Computed layer spacing, mean nearest-neighbour distance and energy above the bulk for a set of sheets that contain tellurium

Using UPET with PET-MAD-S 1.6+D3(BJ), we calculated the layer spacing, mean nearest-neighbour distance and energy above the bulk of 9 sheets that contain tellurium. The table summarizes the values.

\begin{tabular}{lrrrr}
\hline
crystal & form & layer spacing (Å) & mean nearest-neighbour distance (Å) & energy above the bulk (J/m²) \\
\hline
GaTlTeSe & 4 layers & 8.27 & 2.662 & 0.331 \\
Bi4Sb2Te9 & 2 layers & 10.59 & 3.054 & 0.328 \\
Ga3Te2Se & 2 layers & 7.55 & 2.499 & 0.271 \\
Bi2TeSe2 & 3 layers & 9.88 & 2.933 & 0.346 \\
Sb2Te3 & 3 layers & 10.50 & 3.024 & 0.366 \\
BiSb3Te2Se4 & 2 layers & 9.82 & 2.834 & 0.337 \\
BiSbTe3 & 3 layers & 10.55 & 3.053 & 0.350 \\
Bi2Te2Se & 2 layers & 10.21 & 3.012 & 0.358 \\
Sb4Te4SeS & 2 layers & 10.05 & 2.879 & 0.394 \\
\hline
\end{tabular}

The layer spacing and the mean nearest-neighbour distance mostly move in the same direction. A crystal with a larger layer spacing usually also has a larger mean nearest-neighbour distance. Compare Sb4Te4SeS and Bi2TeSe2: the layer spacing is larger for Sb4Te4SeS (10.05 Å as opposed to 9.88 Å), yet the mean nearest-neighbour distance of Sb4Te4SeS is smaller, at 2.879 Å against 2.933 Å. The mean layer spacing is 10.30 Å for the 5 crystals that contain antimony, and 8.98 Å for all the others.